The table below lists the density, formation energy and volume per atom of 20 crystals that contain indium, all calculated with PBE in CP2K 2026.2.

```
crystal              density (g/cm³)  formation energy (eV/atom)  volume per atom (Å³)
AlInO3 (R3)                     5.39                     -2.1389                11.696
Sc4InN5 (Immm)                  5.11                     -1.5121                11.848
InCuW2O8 (P2)                   7.73                     -1.8331                12.065
Al2InN3 (I-4m2)                 4.74                     -0.8656                12.307
AlInCu2O4 (P-3m1)               5.60                     -1.4505                12.348
AlGaIn2N4 (Cm)                  5.86                     -0.3721                13.538
ScInCu2O4 (P2/m)                5.26                     -1.7058                13.838
Y4InPd4Bi (P4/m)                8.00                     -0.8779                22.925
InS (rock salt)                 5.27                     -0.4458                23.142
In2PCl (R-3m)                   4.74                     -0.3679                25.906
In4Sb3As (Cmmm)                 6.91                      0.1025                27.024
Ti2InS4I (P4/mmm)               3.55                     -0.7743                27.223
GaIn5As3P3 (Cm)                 4.88                     -0.2596                27.251
Al2In5SbAs6 (Imm2)              4.92                     -0.2747                28.904
Al2Ga3InSb4As2 (Cm)             4.82                     -0.1929                29.118
In2BSb3 (Imm2)                  5.64                      0.1951                29.740
Al3Ga2InSb6 (P1)                4.72                     -0.1593                31.249
In2CdTe2Se2 (Ama2)              5.23                     -0.4754                34.240
In3Sb2As (Imm2)                 5.33                     -0.1533                34.392
InI (rock salt)                 4.61                     -0.6515                43.532
```

The highest formation energy in the table is that of In2BSb3, at 0.1951 eV/atom. At the other end stands AlInO3, with -2.1389 eV/atom. As a rule, the formation energy and the volume per atom rise together here, although the rule need not hold for every pair.

A case that runs against it is In4Sb3As, whose formation energy of 0.1025 eV/atom exceeds the -0.6515 eV/atom of InI, while its volume per atom of 27.024 Å³ is smaller than the value for InI, 43.532 Å³. The trend also fails for GaIn5As3P3 and In2CdTe2Se2: GaIn5As3P3 has the higher formation energy of the two (-0.2596 eV/atom against -0.4754 eV/atom), but its volume per atom is smaller, 27.251 Å³ compared with 34.240 Å³ for In2CdTe2Se2. If we separate the 4 crystals that contain oxygen from the rest, the mean formation energy is -1.7821 eV/atom for the first group and -0.4428 eV/atom for the second. It is worth remembering that calculations like these do not show which of the crystals can be made. Some exist only on paper.